Results for sheets that contain germanium: layer spacing and band gap

The table lists layer spacing and band gap for 13 sheets that contain germanium, calculated with PBE+D3(BJ) in the unnamed plane-wave code.

```
crystal         form  layer spacing (Å)  band gap (eV)
SiGe5AsP5   3 layers             6.1748          0.604
GeSnSe3S    4 layers             5.8820          0.171
GeSn2Se6    2 layers             6.0027          0.353
Ge2SnSe3S3  2 layers             5.8994          0.232
GeSnSe2S2   4 layers             5.8889          0.000
ZrGeTe4     2 layers             7.8577          0.447
Cr2SiGeTe6  2 layers             6.6903          0.327
TiGePTe2    2 layers             9.9703          0.000
GeAsSe      2 layers             5.8190          1.647
SiGeP2      3 layers             5.9677          0.463
GeSeS       3 layers             5.8826          0.000
GeP         2 layers             6.0172          0.698
GeSn2Se5S   2 layers             5.9506          0.336
```

The layer spacing is almost equal for Ge2SnSe3S3 (5.8994 Å) and GeAsSe (5.8190 Å). The band gap, however, differs clearly: 0.232 eV against 1.647 eV. From these data, no systematic connection between layer spacing and band gap can be stated. Splitting the table into the 5 crystals that contain sulfur and the remainder gives mean band gaps of 0.148 eV and 0.567 eV, respectively.